The table below contains 12 crystals that contain iridium. For each of them it gives the elastic constant C11, electron–phonon coupling constant and phonon-limited resistivity at 300 K, which were calculated with r2SCAN using the unnamed plane-wave code.

| crystal | C11 (GPa) | electron–phonon coupling λ | resistivity from phonons at 300 K (μΩ cm) |
|---|---|---|---|
| AlIr (CsCl type) | 349.5 | 0.10 | 3 |
| IrSn2 (fluorite) | 183.8 | 0.48 | 15 |
| Ir2Sb (antifluorite) | 326.6 | 0.19 | 4 |
| CuIr (P4/mmm) | 384.9 | 0.68 | 16 |
| Nb3Ir (Pm-3n) | 443.6 | 0.48 | 30 |
| TiAlIrW (F-43m) | 295.4 | 0.74 | 36 |
| Al3NiPtIr (P4mm) | 294.6 | 0.43 | 13 |
| AlCuIr (P3m1) | 334.6 | 0.46 | 17 |
| IrWGe2 (Heusler) | 384.4 | 0.86 | 31 |
| IrO2 (rutile) | 338.6 | 0.17 | 9 |
| ScIrSi3 (I4mm) | 187.8 | 0.54 | 36 |
| Al2CuIr (P4/mmm) | 282.6 | 0.40 | 11 |

In this table, the elastic constant C11 and the electron–phonon coupling constant show no clear relation to each other. TiAlIrW and Al3NiPtIr have nearly the same elastic constant C11 (295.4 GPa and 294.6 GPa), but clearly different values of the electron–phonon coupling constant: 0.74 and 0.43.